The following table reports calculated values of the surface energy, mean nearest-neighbour distance and ionisation energy for 7 films with (110) faces, obtained at the PBE+D3 level in SIESTA.

```
crystal     crystal structure    film  surface energy (J/m²)  mean nearest-neighbour distance (Å)  ionisation energy (eV)
CsKF2(110)             P4/mmm   5.8 Å                  0.251                               2.7287                    4.84
AlN(110)          zinc blende   9.3 Å                  2.759                               1.8591                    5.72
ZnSe(110)         zinc blende   4.0 Å                  0.501                               2.4317                    5.90
CdS(110)          zinc blende  12.4 Å                  0.616                               2.5133                    5.90
InSb(110)         zinc blende   7.0 Å                  0.554                               2.8715                    4.43
CsF(110)            rock salt  12.8 Å                  0.456                               2.8793                    4.51
CdO(110)          zinc blende  14.6 Å                  1.100                               2.1905                    5.55
```

The data suggest that the mean nearest-neighbour distance is generally smaller in crystals whose ionisation energy is higher. A counterexample is provided by CdS(110), whose ionisation energy is higher than that of CdO(110) (5.90 eV against 5.55 eV) while its mean nearest-neighbour distance is larger (2.5133 Å against 2.1905 Å).